**Table of density and volume per atom, crystals of three elements**

For 9 crystals of three elements I calculated density and volume per atom with SCAN. The runs were done in VASP, and the results are in the table.

| crystal | structure | density (g/cm³) | volume per atom (Å³) |
|---|---|---|---|
| ThSc3As4 | Pm-3m | 6.1 | 22.781 |
| NbVP2 | Imm2 | 5.9 | 14.482 |
| TiAl5Ir | P4/mmm | 5.6 | 15.969 |
| Y2AsP | P4/mmm | 5.0 | 23.724 |
| TiGeO3 | cubic perovskite | 4.9 | 11.459 |
| CaCuO2 | P4/mmm | 4.8 | 11.650 |
| Mg6SbAs3 | R-3m | 3.3 | 24.438 |
| MgBeC4 | Cmmm | 2.0 | 11.204 |
| CaSO4 | F-43m | 1.5 | 25.311 |

Sorted by volume per atom, the density values are scattered without a clear pattern. Density is the mean atomic mass divided by the volume per atom. With mass in u and volume in Å³, multiply by 1.6605 to get g/cm³.

The 3 crystals that contain arsenic have a mean volume per atom of 23.648 Å³, the rest a mean of 15.012 Å³. The volume per atom of CaSO4 is the largest in the set (25.311 Å³), and that of MgBeC4 is the smallest (11.204 Å³).